Computed net spin moments per atom for a set of crystals that contain bismuth

The following table holds the net spin moments per atom of 11 crystals that contain bismuth. The values come from calculations in GPAW with PBEsol. Unlike the other columns, the mean atomic mass comes directly from the formula.

| crystal | structure | net moment per atom (μB) | mean atomic mass (u) |
|---|---|---|---|
| MnBi | NiAs type | 1.7 | 132.0 |
| CaCoNiBi2 | I-4m2 | 0.2 | 115.1 |
| Cr2BiSb3 | Pm | 0.7 | 113.0 |
| Mn2BiSbSe4I2 | Cm | 1.0 | 101.0 |
| Mn2NiCuBiSb | P-4m2 | 1.4 | 93.8 |
| CoRuBi2O6 | C2/m | 0.1 | 67.4 |
| LaRu2BiO6 | P4/mmm | 0.1 | 64.6 |
| AlRuBi2O6 | C2/m | 0.1 | 64.2 |
| Li4Fe4BiAs3 | P4mm | 0.1 | 57.1 |
| SrFeSnBiO6 | F-43m | 0.3 | 56.7 |
| Sc2RuBiO6 | R3 | 0.1 | 49.6 |

In most cases, a larger net spin moment per atom goes with a higher mean atomic mass. SrFeSnBiO6 and CoRuBi2O6 depart from this tendency. The net spin moment per atom of SrFeSnBiO6 is larger (0.3 μB against 0.1 μB), but its mean atomic mass is lower (56.7 u against 67.4 u). The 3 crystals that contain manganese have a mean net spin moment per atom of 1.4 μB, the others a mean of 0.2 μB.